## Computed lattice parameter a and Poisson's ratio for crystals of space group Im-3m

The lattice parameter a and Poisson's ratio of 17 crystals of space group Im-3m fill the table below. None of these numbers is measured. The unnamed code computes them all with PBEsol.

| crystal | a (Å) | Poisson's ratio |
|---|---|---|
| GaNi4Ge3 | 5.8231 | 0.425 |
| MnNi4Ge3 | 5.7719 | 0.401 |
| HfV3Co4 | 5.8601 | 0.357 |
| V3Mo5 | 6.1234 | 0.333 |
| Al3Ni4Ge | 5.7331 | 0.333 |
| V3W5 | 6.1577 | 0.329 |
| Hf3VCo4 | 6.1277 | 0.327 |
| Ta3W5 | 6.3850 | 0.326 |
| Nb3W5 | 6.3852 | 0.315 |
| Al4CoNi3 | 5.7098 | 0.315 |
| Th4As3P | 7.1603 | 0.308 |
| YSc3Cu4 | 6.5322 | 0.305 |
| Al4Rh3Ru | 5.9393 | 0.261 |
| Sc4Al3Ru | 6.6032 | 0.254 |
| Cs4BrCl3 | 8.2325 | 0.254 |
| Cs4Br3Cl | 8.4072 | 0.252 |
| Ba4Zr3HfO12 | 8.3497 | 0.247 |

The highest Poisson's ratio belongs to GaNi4Ge3 (0.425) and the lowest to Ba4Zr3HfO12 (0.247). Where the lattice parameter a is larger, the Poisson's ratio tends to be lower.

With a lattice parameter a of 6.1234 Å, V3Mo5 outranks Al4CoNi3 at 5.7098 Å. Its Poisson's ratio, however, comes out higher: 0.333 for V3Mo5 against 0.315 for Al4CoNi3. Here the Poisson's ratio follows no simple path down the group: V3W5 0.329, Nb3W5 0.315, Ta3W5 0.326. The 3 crystals that contain germanium have a mean Poisson's ratio of 0.386, while the others average 0.299. Compare GaNi4Ge3 and Al3Ni4Ge: almost equal in lattice parameter a (5.8231 Å and 5.7331 Å), they part ways in Poisson's ratio (0.425 and 0.333).